We ran optB88-vdW in SIESTA 5.4.2 on 6 crystals of space group P4/mmm that contain nitrogen. What came out is the elastic constant C33, Poisson's ratio, lattice parameter a and elastic constant C44 you see in the table.

\begin{tabular}{lrrrr}
\hline
crystal & C33 (GPa) & Poisson's ratio & a (Å) & C44 (GPa) \\
\hline
Li2PbAsN & 117 & 0.303 & 4.20 & 14 \\
ZrHfN2 & 548 & 0.253 & 3.24 & 115 \\
Y2PN & 242 & 0.199 & 3.77 & 71 \\
ZrTiN2 & 552 & 0.238 & 3.16 & 133 \\
HfGeN2 & 361 & 0.302 & 3.25 & 59 \\
La2PN & 179 & 0.233 & 4.05 & 46 \\
\hline
\end{tabular}

The lattice parameter a runs from 3.16 Å for ZrTiN2 up to 4.20 Å for Li2PbAsN. Here the order by elastic constant C33 and the order by lattice parameter a are exact opposites.